Using GPAW at the PBEsol level, we have calculated the band gap, electron affinity and ionisation energy of 9 films with (101) faces. The results are collected in the table below.

```
crystal         crystal structure                     film  band gap (eV)  electron affinity (eV)  ionisation energy (eV)
LiCuS(101)               P4_2/mmc                    6.4 Å          0.890                   2.642                   3.532
Bi2TeO2(101)               I4/mmm                   11.4 Å          0.583                   3.408                   3.990
GaTlTe2(101)               I4/mcm                    7.9 Å          0.809                   3.937                   4.746
BiSbTeO2(101)                   –   8 Å, Sb at the surface          0.954                   3.831                   4.786
Pt3S2O(101)                     –    9 Å, O at the surface          0.274                   5.028                   5.302
ZnGa2TeS3(101)                  –   9 Å, Te at the surface          1.468                   3.984                   5.452
Zr5Se2O8(101)                   –  15 Å, Se at the surface          1.246                   4.706                   5.953
ZnGa2S4(101)                    –    9 Å, S at the surface          1.965                   4.317                   6.283
HfO2(101)                       –    9 Å, O at the surface          4.183                   2.614                   6.797
```

The largest band gap in the table belongs to HfO2(101) (4.183 eV), and the smallest to Pt3S2O(101) (0.274 eV). In broad terms, the band gap tends to be larger where the ionisation energy is higher. One exception is Pt3S2O(101) relative to LiCuS(101). The ionisation energy is 5.302 eV for Pt3S2O(101) and 3.532 eV for LiCuS(101), but the band gap of Pt3S2O(101), 0.274 eV, is smaller than the 0.890 eV of LiCuS(101).